This table covers 7 point defects in crystals that contain hafnium. Its columns show the substitution energy and density of states near the Fermi level. Each value is the result of a calculation with PBE+D3(BJ), done in GPAW.

| crystal | crystal structure | defect | substitution energy (eV) | DOS within 0.4 eV of the Fermi level (states/eV per atom) |
|---|---|---|---|---|
| Hf2TeSe3 | P3m1 | As-doped, cell of 24 atoms | 1.82 | 0.226 |
| HfTiSe4 | P-3m1 | Sb-doped, cell of 24 atoms | 2.95 | 0.234 |
| ZrHfTi2Se8 | P2/m | As-doped, cell of 24 atoms | 1.74 | 0.315 |
| Hf3Ta2Se4S6 | P3m1 | As-doped, cell of 45 atoms | 1.98 | 0.346 |
| ZrHf2TaSe8 | P2/m | La-doped, cell of 24 atoms | 0.79 | 0.347 |
| Hf2Te3Se | P3m1 | P-doped, cell of 24 atoms | 1.24 | 0.405 |
| HfTeS | P-6m2 | Sb-doped, cell of 24 atoms | 2.26 | 0.448 |

There is no obvious pattern between the density of states near the Fermi level and the substitution energy in these data. The density of states near the Fermi level ranges from 0.226 states/eV per atom for As-doped Hf2TeSe3 up to 0.448 states/eV per atom for Sb-doped HfTeS. As-doped Hf3Ta2Se4S6 and La-doped ZrHf2TaSe8 have nearly the same density of states near the Fermi level, 0.346 states/eV per atom and 0.347 states/eV per atom. Their substitution energy differs clearly, though: 1.98 eV against 0.79 eV.

All defects here carry no charge. Their energies assume that atoms are exchanged with the pure elements.